Calculated effective electron mass and maximum atomic spin moment of crystals that contain manganese

For 6 crystals that contain manganese, the effective electron mass and maximum atomic spin moment were calculated with PBE, using Quantum ESPRESSO 7.5. The results are given in the table below. No calculation was needed for the mean atomic mass, since it follows from the formula.

| crystal | electron mass (mₑ) | mean atomic mass (u) | max. spin moment of an atom (μB) |
|---|---|---|---|
| RbKMn2F6 (Fm-3m) | 0.485 | 35 | 4.2 |
| Mg4MnO5 (R-3m) | 1.634 | 23 | 4.2 |
| Ti2MnCdO6 (R-3) | 2.872 | 36 | 4.0 |
| Mn2SeS (C222) | 1.194 | 55 | 3.9 |
| Mn2CdO4 (Fddd) | 0.910 | 41 | 3.1 |
| Sr2MnHgO4 (P4/mmm) | 0.430 | 62 | 2.3 |

In most cases, a higher mean atomic mass goes together with a smaller maximum atomic spin moment. Comparing Mn2SeS with Mn2CdO4 shows an exception. The mean atomic mass of Mn2SeS is higher (55 u against 41 u), while its maximum atomic spin moment is larger (3.9 μB against 3.1 μB).